For 8 point defects in crystals that contain phosphorus I calculated the maximum atomic spin moment and gap between filled and empty levels with HSEsol, using VASP. The results are in the table. The crystal structures had been relaxed with r2SCAN before these calculations.

| crystal | crystal structure | defect | max. spin moment of an atom (μB) | gap between filled and empty levels (eV) |
|---|---|---|---|---|
| Sr3BPO3 | P6_3/mmc | 12.5% S | 0.01 | 0.000 |
| Al2In3As3P2 | R3m | As vacancy (site 2 of 3), cell of 29 atoms | 0.07 | 0.000 |
| AlP | wurtzite | Si-doped, cell of 36 atoms | 0.15 | 0.000 |
| ZrTiP2Cl2 | – | Ga-doped, sheet, cell of 36 atoms | 0.16 | 0.711 |
| HgP4 | P2_1/c | P-on-Hg antisite, cell of 40 atoms | 0.23 | 0.643 |
| Al4Ga3AsP6 | R3m | Al vacancy (site 4 of 4), cell of 41 atoms | 0.31 | 0.000 |
| NiP2O6 | C2/c | Ni vacancy (site 2 of 2), cell of 35 atoms | 1.94 | 0.677 |
| MnAgPO4 | P-1 | Sn-doped, cell of 28 atoms | 4.59 | 1.573 |

There was a general tendency for a larger maximum atomic spin moment to go with a larger gap between filled and empty levels. One exception was the Al vacancy in Al4Ga3AsP6: its maximum atomic spin moment was larger than that of Ga-doped ZrTiP2Cl2 (0.31 μB against 0.16 μB), yet its gap between filled and empty levels was smaller (0.000 eV against 0.711 eV). For the 3 crystals that contain aluminium, the gap between filled and empty levels averaged 0.000 eV, compared with 0.721 eV for the remaining ones.